### Calculated density, maximum zone-centre phonon frequency without LO shift and minimum optical phonon frequency for crystals that contain iridium

Listed here are 12 crystals that contain iridium together with their density, maximum zone-centre phonon frequency without LO shift and minimum optical phonon frequency. The values were computed with PBEsol in VASP 6.6.1.

| crystal | density (g/cm³) | max. phonon at Γ, no LO shift (cm⁻¹) | min. optical phonon at Γ (cm⁻¹) |
|---|---|---|---|
| HfIr3 (Cu3Au type) | 20.804 | 179.48 | 136 |
| Ir2Si (P6_3/mmc) | 16.879 | 365.67 | -150 |
| TaCo2Ir (P4/mmm) | 16.061 | 243.72 | 127 |
| TaCu2Ir (P4/mmm) | 15.100 | 216.24 | 125 |
| MgIr2Ge (Heusler) | 14.217 | 348.12 | 142 |
| Cu2Ir (P-3m1) | 14.099 | 255.42 | 92 |
| NiCuIrRu (P4mm) | 13.906 | 265.07 | 136 |
| PdIrGe (P4/nmm) | 13.339 | 285.06 | 36 |
| PdIrSi2 (Pmc2_1) | 10.267 | 428.13 | 95 |
| NiIrSi2 (P4mm) | 10.134 | 409.89 | 142 |
| Al2Ir (I4/mmm) | 9.637 | 448.84 | 207 |
| IrS2 (rutile) | 8.201 | 487.42 | -114 |

The highest density in the table is that of HfIr3, at 20.804 g/cm³, and the lowest is that of IrS2, at 8.201 g/cm³. The data indicate that a lower density is usually found alongside a higher maximum zone-centre phonon frequency without LO shift. Compared with Cu2Ir, Ir2Si has a higher maximum zone-centre phonon frequency without LO shift, 365.67 cm⁻¹ against 255.42 cm⁻¹. Its density, however, is higher: 16.879 g/cm³ against 14.099 g/cm³. Another exception is found for MgIr2Ge and NiCuIrRu. Although MgIr2Ge has the higher maximum zone-centre phonon frequency without LO shift (348.12 cm⁻¹, against 265.07 cm⁻¹ for NiCuIrRu), its density of 14.217 g/cm³ is higher than that of NiCuIrRu, which is 13.906 g/cm³. The phonon frequencies are listed below. Where a value is negative, the frequency is imaginary, which means the structure is not stable in this form.